We calculate electron affinity and ionisation energy for 15 films with (110) faces with HSE06@PBE, running GPAW 26.7.0, and list the results below. We take structures that were relaxed beforehand with PBE, not with the method of these calculations.

```
crystal        crystal structure                     film  electron affinity (eV)  ionisation energy (eV)
NbBO4(110)              I4_1/amd                    6.7 Å                     4.4                   9.091
Cs2PbCl6(110)              Fm-3m                    3.8 Å                     5.3                   8.165
Lu2Si2O7(110)               C2/m                   15.9 Å                     2.1                   8.038
LiAgF2(110)                I-42d                    7.3 Å                     4.0                   7.785
RbKCl2(110)               P4/mmm                   19.7 Å                     1.1                   7.091
MgO(110)               rock salt                    6.0 Å                     2.5                   6.091
ZnSiP2(110)                I-42d                   13.4 Å                     4.5                   6.030
CdTe(110)            zinc blende                   14.0 Å                     3.9                   5.699
InP(110)                       –    8 Å, P at the surface                     3.8                   5.629
HgTe(110)                      –  14 Å, Te at the surface                     4.6                   5.292
In3P2N(110)                    –   13 Å, N at the surface                     5.1                   5.190
ZrGeTe4(110)              Cmc2_1                   11.5 Å                     4.1                   5.008
SiGe(110)            zinc blende          7.9 Å, H-capped                     3.1                   4.952
RbAu(110)              CsCl type                    8.9 Å                     2.7                   3.924
BaO(110)               rock salt                    9.9 Å                     1.1                   3.771
```

The ionisation energy is highest for NbBO4(110) (9.091 eV) and lowest for BaO(110) (3.771 eV). We find no clear link between the ionisation energy and the electron affinity for these crystals. A close match in ionisation energy (6.091 eV for MgO(110), 6.030 eV for ZnSiP2(110)) goes with a clear difference in electron affinity (2.5 eV against 4.5 eV).